Surface energy, density of states near the Fermi level, work function and mean nearest-neighbour distance of films with (110) faces

Below, surface energy, density of states near the Fermi level, work function and mean nearest-neighbour distance for 10 films with (110) faces. All of it was calculated in VASP 6.6.1 at the PBE level.

\begin{tabular}{lrrrrrr}
\hline
crystal & crystal structure & film & surface energy (J/m²) & DOS within 0.2 eV of the Fermi level (states/eV per atom) & work function (eV) & mean nearest-neighbour distance (Å) \\
\hline
AgPb(110) & CsCl type & 15.5 Å & 0.402 & 0.46 & 4.0 & 3.078 \\
Ta(110) & bcc & 9.3 Å & 2.324 & 1.31 & 4.8 & 2.784 \\
Pt(110) & fcc & 12.6 Å & 1.865 & 1.90 & 5.3 & 2.726 \\
ZnPt(110) & P4/mmm & 14.2 Å & 1.545 & 0.30 & 4.7 & 2.672 \\
ZrNi(110) & Cmcm & 12.5 Å & 1.921 & 0.86 & 3.0 & 2.608 \\
Ni3Sn4(110) & C2/m & 3.9 Å & 1.000 & 0.78 & 4.3 & 2.540 \\
VNiPd(110) & Imm2 & 10.8 Å & 1.920 & 1.03 & 4.8 & 2.502 \\
Co(110) & fcc & 7.5 Å & 2.434 & 1.13 & 4.4 & 2.375 \\
CoMoSi(110) & half-Heusler & 3.9 Å & 2.077 & 1.13 & 4.6 & 2.269 \\
HfTiCN(110) & P4/mmm & 11.1 Å & 1.449 & 0.25 & 3.1 & 2.142 \\
\hline
\end{tabular}

On the whole, the crystals with a higher surface energy are also the ones with a higher density of states near the Fermi level. Co(110) breaks this: its surface energy is higher than that of Pt(110), 2.434 J/m² against 1.865 J/m², yet its density of states near the Fermi level is lower, 1.13 states/eV per atom against 1.90 states/eV per atom.